Below are the distance to the site's neighbours and gap between filled and empty levels of 17 point defects in crystals that contain chlorine. The calculations used r2SCAN as implemented in VASP.

```
crystal    crystal structure                      defect  mean distance to neighbours (Å)  gap between filled and empty levels (eV)
CuCl             zinc blende   S-doped, cell of 32 atoms                           2.1543                                      0.00
Ca3AsCl3               Pm-3m   S-doped, cell of 28 atoms                           2.7414                                      0.00
RbK2Cl3                 Immm                      25% Ba                           3.1407                                      0.00
LiNbCl6                  R-3   W-doped, cell of 32 atoms                           2.3327                                      0.00
RbNiCl3             P6_3/mmc  Sb-doped, cell of 30 atoms                           2.6287                                      0.00
SrCl2               fluorite                    12.5% Se                           3.1113                                      0.00
ZrBN2Cl                I-4m2   S-doped, cell of 25 atoms                           1.7030                                      0.00
Hg3S2Cl2               I2_13                      25% Se                           2.7809                                      0.00
YClO                  P4/nmm  Sr-doped, cell of 24 atoms                           2.4949                                      0.00
Na6BrClO2              Fm-3m   S-doped, cell of 40 atoms                           3.0645                                      0.00
PbCl2                   Pnma                      25% Sb                           3.0616                                      0.00
Ca2Br3Cl                  Pm  Ag-doped, cell of 24 atoms                           2.7479                                      0.23
Na4AgCl5                Immm   S-doped, cell of 30 atoms                           2.6840                                      0.46
CaH2CClO3               C2/m  Se-doped, cell of 32 atoms                           2.2463                                      0.83
CsNiCl3             P6_3/mmc                      25% Cu                           2.4602                                      0.90
CsClO3                   R3m   S-doped, cell of 35 atoms                           1.4762                                      2.14
CsCl               rock salt   K-doped, cell of 32 atoms                           3.3196                                      5.45
```

The distance to the site's neighbours ranges from 1.4762 Å for S-doped CsClO3 to 3.3196 Å for K-doped CsCl. Knowing the gap between filled and empty levels of a crystal in this table tells little about its distance to the site's neighbours.